The table contains 8 films that contain calcium. For each crystal it shows the mean nearest-neighbour distance and surface energy, calculated with SevenNet-l3i5 in SevenNet.

| crystal | crystal structure | film | mean nearest-neighbour distance (Å) | surface energy (J/m²) |
|---|---|---|---|---|
| Ca2Ge3O8(110) | C2/m | 10.3 Å | 1.90 | 0.80 |
| CaMn5S6(100) | C2/m | 5.5 Å | 2.39 | 0.60 |
| Ca3CdO4(110) | P4/mmm | 4.8 Å | 2.33 | 0.59 |
| Ca3Al2GaSb(100) | Imm2 | 8.6 Å | 2.88 | 0.58 |
| CaYAsS(110) | P4/mmm | 5.7 Å | 2.82 | 0.53 |
| BaCa2As2(100) | Cmc2_1 | 9.3 Å | 2.92 | 0.51 |
| CaZn2Sb2(10-11) | P-3m1 | 3.5 Å | 2.80 | 0.37 |
| CaMoO4(001) | I4_1/a | 5.7 Å | 1.89 | 0.36 |

Ca2Ge3O8(110) has the highest surface energy, 0.80 J/m². CaMoO4(001) has the lowest, 0.36 J/m². Knowing the mean nearest-neighbour distance of a crystal in this table does not tell us much about its surface energy. Although Ca2Ge3O8(110) and CaMoO4(001) are almost equal in mean nearest-neighbour distance (1.90 Å, 1.89 Å), they differ clearly in surface energy (0.80 J/m², 0.36 J/m²).